Listed below are 12 crystals of space group I-4m2 together with their elastic constant C11, shear modulus and elastic constant C33, each obtained from a PET-OMat-S calculation in UPET.

| crystal | C11 (GPa) | shear modulus (GPa) | C33 (GPa) |
|---|---|---|---|
| Nb4CN2 | 533.5 | 133.5 | 470.32 |
| TaSi2BiO8 | 337.7 | 73.5 | 431.11 |
| Si2BiSbO8 | 250.0 | 60.8 | 332.20 |
| Si2SnC3 | 387.4 | 134.9 | 299.83 |
| ZrSi2C3 | 355.9 | 60.1 | 297.33 |
| TaAlGa2 | 225.6 | 79.4 | 255.92 |
| Al2BAsP2 | 165.7 | 52.4 | 170.76 |
| Al2InAsN2 | 158.7 | 49.7 | 163.05 |
| VMnC | 379.6 | 79.9 | 155.95 |
| Si2Ge3Sn | 116.7 | 38.6 | 95.73 |
| Al3Sb2As | 101.1 | 31.3 | 82.22 |
| CsFeMoP2 | 46.4 | 14.3 | 53.90 |

At 134.9 GPa, the shear modulus of Si2SnC3 exceeds that of every other entry, and at 14.3 GPa, the shear modulus of CsFeMoP2 is below all the rest. Crystals with a higher elastic constant C11 tend, on the whole, to have a higher shear modulus as well. An exception is ZrSi2C3 compared with TaAlGa2: although the elastic constant C11 of ZrSi2C3 is higher (355.9 GPa against 225.6 GPa), its shear modulus is lower (60.1 GPa against 79.4 GPa). A mean shear modulus of 102.1 GPa is found for the 4 crystals that contain carbon, and one of 50.0 GPa for those that do not.